# Results for crystals of space group R-3 that contain oxygen: maximum zone-centre phonon frequency without LO shift and effective hole mass

Here you find 7 crystals of space group R-3 that contain oxygen, each with its maximum zone-centre phonon frequency without LO shift and effective hole mass. These numbers come from PBE calculations run in SIESTA 5.4.2.

```
crystal	max. phonon at Γ, no LO shift (cm⁻¹)	hole mass (mₑ)
LiBiO3	508.4	3.4
Ti2SnPbO6	637.0	2.0
LiTaO3	767.8	1.9
Li2NbSbO6	778.5	2.3
TaNbAg2O6	874.4	1.8
HfMoH2O6	1257.7	0.7
HfWH2O6	1266.8	0.8
```

The effective hole mass and the maximum zone-centre phonon frequency without LO shift tend to move in opposite directions: where the effective hole mass is larger, the maximum zone-centre phonon frequency without LO shift is usually lower. An exception: Li2NbSbO6 has an effective hole mass of 2.3 mₑ and Ti2SnPbO6 one of 2.0 mₑ, so the effective hole mass of Li2NbSbO6 is larger. Even so, the maximum zone-centre phonon frequency without LO shift of Li2NbSbO6 (778.5 cm⁻¹) is higher than that of Ti2SnPbO6 (637.0 cm⁻¹). The highest maximum zone-centre phonon frequency without LO shift in the table belongs to HfWH2O6, with 1266.8 cm⁻¹, and the lowest to LiBiO3, with 508.4 cm⁻¹. Splitting the table helps here: the 3 crystals that contain lithium have an average maximum zone-centre phonon frequency without LO shift of 684.9 cm⁻¹, the other crystals one of 1009.0 cm⁻¹.

Bear in mind that some of these crystals exist only on paper, and calculations like these don't show which ones can be made.